The following table reports calculated distance to the site's neighbours and change in volume per atom for 13 point defects in crystals that contain molybdenum, obtained with PET-OMat-S+D3(BJ) in UPET.

| crystal | crystal structure | defect | mean distance to neighbours (Å) | change in volume (%) |
|---|---|---|---|---|
| WMoSe4 | P-6m2 | 6.25% Cl, +0.75% biaxial strain in the (0001) plane | 2.489 | 0.081 |
| W3MoS8 | Pmm2 | 12.5% P | 2.447 | −0.801 |
| WMoTe2Se2 | P-6m2 | 12.5% Bi, +1.2% biaxial strain in the (0001) plane | 2.859 | 0.703 |
| MoS2 | P6_3/mmc | Na-doped, cell of 54 atoms | 2.565 | 0.646 |
| MoTeS | P6_3mc | 12.5% N | 2.005 | −0.702 |
| WMo3Se4S4 | P3m1 | Sb-doped, cell of 36 atoms | 2.739 | 1.969 |
| Mo2Se3S | P3m1 | W-doped, cell of 24 atoms | 2.523 | 0.101 |
| WMo2Se3S3 | Cm | 11.1% P | 2.453 | −0.374 |
| Mo2TeSe3 | P3m1 | Al-doped, cell of 24 atoms | 2.555 | 0.784 |
| W2Mo2TeSe7 | Cm | Bi-doped, cell of 48 atoms | 2.862 | 0.186 |
| MoSeS | P3m1 | 8.33% Sb | 2.674 | 2.012 |
| WMoSe2S2 | P3m1 | P-doped, cell of 48 atoms | 2.448 | −0.430 |
| W2Mo2Se3S5 | P3m1 | Sb-doped, cell of 36 atoms | 2.606 | 2.213 |

The largest change in volume per atom in the table belongs to Sb-doped W2Mo2Se3S5 (2.213 %) and the smallest change in volume per atom to W3MoS8 with 12.5% P (−0.801 %). A larger change in volume per atom is, for most of the crystals, accompanied by a larger distance to the site's neighbours. For Sb-doped W2Mo2Se3S5 and Bi-doped W2Mo2TeSe7 the trend is reversed: Sb-doped W2Mo2Se3S5 has the larger change in volume per atom of the two (2.213 % against 0.186 %), while its distance to the site's neighbours is smaller (2.606 Å against 2.862 Å). The same kind of exception also holds for MoSeS with 8.33% Sb and WMoTe2Se2 with 12.5% Bi, where the change in volume per atom of MoSeS with 8.33% Sb (2.012 %) is larger than that of WMoTe2Se2 with 12.5% Bi (0.703 %), although the distance to the site's neighbours of MoSeS with 8.33% Sb (2.674 Å) is smaller than the 2.859 Å of WMoTe2Se2 with 12.5% Bi. The mean change in volume per atom is 0.725 % among the 10 crystals that contain selenium and −0.286 % among the remaining ones.